For 13 crystals that contain boron, the maximum zone-centre phonon frequency without LO shift, minimum optical phonon frequency and density were calculated with PET-MAD-S 1.6, using UPET 0.3.1, and are summarised in the table.

| crystal | structure | max. phonon at Γ, no LO shift (cm⁻¹) | min. optical phonon at Γ (cm⁻¹) | density (g/cm³) |
|---|---|---|---|---|
| ScB2 | P6/mmm | 705.5 | 422.96 | 3.67 |
| ScNbB2 | Pmn2_1 | 652.9 | 178.10 | 5.45 |
| LiBC | P6_3/mmc | 1059.9 | 171.38 | 2.19 |
| InBN2 | R3m | 1166.3 | 161.53 | 6.05 |
| HfBN2Cl | I-4m2 | 1707.0 | 150.61 | 6.19 |
| HfTiB2 | Pmc2_1 | 692.6 | 133.18 | 8.72 |
| B2SbAs | P3m1 | 691.6 | 117.41 | 5.71 |
| Na4BN2Cl | P4/mmm | 1696.4 | 94.25 | 1.33 |
| B5Sb2AsN2 | C2 | 863.5 | 91.25 | 5.72 |
| AlB2Sb3P6 | P31m | 608.1 | 73.25 | 4.08 |
| InB4N5 | R3m | 1167.1 | 57.28 | 5.08 |
| Al2In2BN5 | R3m | 1184.9 | 30.79 | 5.25 |
| Ga6BSb7 | R3m | 536.3 | 28.69 | 5.57 |

Of the crystals listed, HfTiB2 has the highest density, at 8.72 g/cm³, and Na4BN2Cl the lowest, at 1.33 g/cm³. For the crystals listed, the density shows no clear dependence on the maximum zone-centre phonon frequency without LO shift. Although the maximum zone-centre phonon frequency without LO shift is almost equal for ScB2 and HfTiB2 (705.5 cm⁻¹ against 692.6 cm⁻¹), the density differs clearly, at 3.67 g/cm³ and 8.72 g/cm³.